Maximum zone-centre phonon frequency without LO shift, mean nearest-neighbour distance and minimum optical phonon frequency for a set of crystals that contain sulfur

Calculations with PBEsol in VASP 6.6.1 provided the maximum zone-centre phonon frequency without LO shift, mean nearest-neighbour distance and minimum optical phonon frequency of 7 crystals that contain sulfur, which are summarized in the table below.

| crystal | structure | max. phonon at Γ, no LO shift (cm⁻¹) | mean nearest-neighbour distance (Å) | min. optical phonon at Γ (cm⁻¹) |
|---|---|---|---|---|
| Na3PS4 | I-43m | 512 | 2.349 | 75.7 |
| Zn6Te3SeS2 | P31m | 301 | 2.420 | 47.0 |
| AlGa3S6 | R3 | 381 | 2.378 | 81.9 |
| CdHg3TeS3 | P3m1 | 274 | 2.575 | 15.1 |
| NbCu3S2O2 | Cmm2 | 735 | 2.095 | -107.7 |
| RuS2 | Pnnm | 482 | 2.266 | 163.2 |
| MgCd3Se2S2 | Cmm2 | 327 | 2.515 | 44.4 |

The largest mean nearest-neighbour distance in the table belongs to CdHg3TeS3, at 2.575 Å, and the smallest to NbCu3S2O2, at 2.095 Å. The maximum zone-centre phonon frequency without LO shift and the mean nearest-neighbour distance tend to move in opposite directions: a higher maximum zone-centre phonon frequency without LO shift usually comes with a smaller mean nearest-neighbour distance. An exception is found in Na3PS4 and RuS2. The maximum zone-centre phonon frequency without LO shift is 512 cm⁻¹ for Na3PS4 and 482 cm⁻¹ for RuS2, so Na3PS4 has the higher maximum zone-centre phonon frequency without LO shift, while its mean nearest-neighbour distance, 2.349 Å, is larger than that of RuS2, 2.266 Å. A few frequencies in this table may be negative. These are imaginary frequencies, and their presence means the structure would not remain stable in the form shown.